## Results for crystals that contain silver: volume per atom, formation energy and density

Listed here are the volume per atom, formation energy and density of 12 crystals that contain silver, as obtained from PBEsol calculations run in the unnamed plane-wave code. The mean atomic mass column needs no calculation, since it follows from the formula alone.

| crystal | structure | volume per atom (Å³) | mean atomic mass (u) | formation energy (eV/atom) | density (g/cm³) |
|---|---|---|---|---|---|
| Cs2InAgBr5Cl | I4mm | 31.7 | 92 | -1.317 | 4.83 |
| Na3Ag2Cl5 | Immm | 21.1 | 46 | -1.280 | 3.63 |
| Sc5NiAg4 | P4/mmm | 18.5 | 71 | -0.331 | 6.41 |
| La2CuAg | P4/mmm | 24.5 | 112 | -0.153 | 7.60 |
| In4AgAu | P4/mmm | 23.4 | 127 | -0.141 | 9.04 |
| AgBSe2 | I-42d | 18.6 | 69 | -0.062 | 6.18 |
| In2Ag9Sn | P2/m | 17.9 | 110 | -0.049 | 10.21 |
| Ag8SO3 | F-43m | 19.2 | 79 | 0.003 | 6.79 |
| Cu4AgSn | F-43m | 13.9 | 80 | 0.008 | 9.56 |
| Cu4AgSn | C2 | 13.9 | 80 | 0.042 | 9.57 |
| Cu4Ag3Pt | R3m | 13.9 | 97 | 0.046 | 11.51 |
| Ag2AuSb | P3m1 | 19.2 | 134 | 0.130 | 11.57 |

In most cases, the crystals with a higher density are also those with a higher formation energy. One exception is La2CuAg. Its density is higher than that of AgBSe2 (7.60 g/cm³ against 6.18 g/cm³), and still its formation energy, at -0.153 eV/atom, is lower than that of AgBSe2, at -0.062 eV/atom. Another such case is In4AgAu compared with Ag8SO3. The density of In4AgAu, 9.04 g/cm³, is higher than the 6.79 g/cm³ found for Ag8SO3, yet the formation energy of In4AgAu (-0.141 eV/atom) is lower than that of Ag8SO3 (0.003 eV/atom). No crystal in the table exceeds the density of Ag2AuSb, which is 11.57 g/cm³, and none falls below that of Na3Ag2Cl5, which is 3.63 g/cm³.